### A computational survey of surface energy and work function in films with (11-20) faces

The following table summarizes calculated surface energy and work function for 10 films with (11-20) faces. The calculations employed PBEsol as implemented in Quantum ESPRESSO 7.5.

<table>
<tr><th>crystal</th><th>crystal structure</th><th>film</th><th>surface energy (J/m²)</th><th>work function (eV)</th></tr>
<tr><td>Bi(11-20)</td><td>R-3m</td><td>9.0 Å</td><td>0.43</td><td>4.02</td></tr>
<tr><td>ZrHfSe4(11-20)</td><td>R-3m</td><td>7.4 Å</td><td>0.44</td><td>4.85</td></tr>
<tr><td>InAg(11-20)</td><td>P3m1</td><td>7.8 Å</td><td>0.58</td><td>4.03</td></tr>
<tr><td>CaGe2(11-20)</td><td>R-3m</td><td>4.0 Å</td><td>0.80</td><td>3.89</td></tr>
<tr><td>Ag3Pd(11-20)</td><td>P-6m2</td><td>4.2 Å</td><td>1.39</td><td>4.53</td></tr>
<tr><td>AuPt(11-20)</td><td>WC type</td><td>9.7 Å</td><td>1.66</td><td>5.27</td></tr>
<tr><td>MgBC(11-20)</td><td>P-6m2</td><td>5.7 Å</td><td>1.77</td><td>3.37</td></tr>
<tr><td>MoP(11-20)</td><td>WC type</td><td>8.0 Å</td><td>2.76</td><td>4.59</td></tr>
<tr><td>TaC(11-20)</td><td>WC type</td><td>7.6 Å</td><td>2.84</td><td>4.05</td></tr>
<tr><td>TiTaC2(11-20)</td><td>R-3m</td><td>4.6 Å</td><td>4.01</td><td>4.04</td></tr>
</table>

Among the crystals considered, AuPt(11-20) has the largest work function (5.27 eV), while MgBC(11-20) has the smallest (3.37 eV). For the crystals listed, the work function shows no evident dependence on the surface energy. The 3 crystals that contain carbon have a mean work function of 3.82 eV, compared with 4.45 eV for the remaining entries.